**Computed band gap on the k-point mesh and net spin moment per atom for crystals of four elements**

This table lists the band gap on the k-point mesh and net spin moment per atom of 12 crystals of four elements, calculated with r2SCAN in VASP. The structures used here come from an earlier relaxation with PBE+U. Gaps under 0.1 eV are given as zero.

```
crystal      structure  gap on the k-point mesh (eV)  net moment per atom (μB)
BaMn2Ge2O8         P-1                          1.12                     0.615
Lu2MnCoO6       P2_1/c                          1.13                     0.600
Na4FeNi3O8        C2/m                          0.00                     0.500
Rb2FeGe2O6      C222_1                          0.22                     0.364
V2Cr2O5F7           C2                          0.92                     0.312
BaCo3Ir4O12       Im-3                          0.00                     0.250
Sr3V2AlO9           Cm                          0.00                     0.067
MnIn2FeO6       P2_1/c                          1.00                     0.001
BaV2Zn2O8        P-3m1                          3.61                     0.000
K2Ti7Mn2O19       C2/m                          0.95                     0.000
CaFeB3O7          Cmme                          1.28                     0.000
KBaCrO3           Cmce                          0.55                     0.000
```

In this table, the band gap on the k-point mesh and the net spin moment per atom don't seem to be related in any clear way.